## Net spin moment per atom and surface energy for a set of films with (110) faces

Calculations with PBEsol in Quantum ESPRESSO 7.5 were performed for 10 films with (110) faces, and the resulting net spin moment per atom and surface energy are collected in the table below.

```
crystal,crystal structure,film,net moment per atom (μB),surface energy (J/m²)
FeCoNi2B2(110),Fmm2,7.2 Å,0.589,2.8
Fe2Ni(110),I4/mmm,5.2 Å,2.082,2.8
FeNi(110),P4/mmm,5.3 Å,1.777,2.8
FeCo(110),CsCl type,11.9 Å,2.242,2.6
Co3Pd2(110),I4/mmm,3.7 Å,1.306,2.2
Mn2AuIr(110),P4/mmm,7.9 Å,1.994,2.1
AlFeCoNi(110),P4mm,8.1 Å,1.085,2.0
Fe2CoAu(110),Pmmm,6.4 Å,1.828,1.9
Mn2CoAu(110),P4/mmm,6.3 Å,2.299,1.9
NiWO4(110),P2/c,10.6 Å,0.333,0.8
```

The surface energy and the net spin moment per atom do not appear to be related in any clear way here. Of the crystals listed, Mn2CoAu(110) has the largest net spin moment per atom, at 2.299 μB, and NiWO4(110) the smallest, at 0.333 μB.